### Mean nearest-neighbour distance and work function of films that contain titanium

Using GPAW and LDA, we calculated the mean nearest-neighbour distance and work function of 15 films that contain titanium, and the table that follows lists them for each crystal.

\begin{tabular}{lrrrr}
\hline
crystal & crystal structure & film & mean nearest-neighbour distance (Å) & work function (eV) \\
\hline
TiNbGa2(110) & Pmmm & 9.1 Å & 2.693 & 4.9 \\
TiVSi4(001) & P2/c & 11.5 Å & 2.432 & 4.9 \\
TiNbO4(100) & P-42\_1m & 7.0 Å & 1.871 & 4.7 \\
TiSi2(001) & Cmcm & 10.6 Å & 2.445 & 4.6 \\
YTi2Ga4(101) & I4/mmm & 4.2 Å & 2.593 & 4.6 \\
TiWSi4(110) & F222 & 8.0 Å & 2.464 & 4.5 \\
TiMoSi4(110) & F222 & 4.0 Å & 2.516 & 4.5 \\
Ti2Si2GeC(010) & – & 8 Å, C at the surface & 2.333 & 4.3 \\
TiWC2(10-10) & R-3m & 3.5 Å & 2.023 & 4.2 \\
TiCu(110) & P4/mmm & 7.4 Å & 2.557 & 4.1 \\
HfTiN2(11-20) & P-6m2 & 6.0 Å & 2.020 & 4.0 \\
ZrTiSi2(010) & Pmc2\_1 & 15.3 Å & 2.495 & 4.0 \\
TiTaGe2(010) & Amm2 & 4.5 Å & 2.568 & 3.8 \\
NaTiAsCl(11-20) & R3m & 3.5 Å & 2.537 & 3.7 \\
TiBrCl(100) & P4/nmm & 4.4 Å & 2.501 & 3.6 \\
\hline
\end{tabular}

For this set of crystals, the mean nearest-neighbour distance neither rises nor falls in any recognisable way with the work function.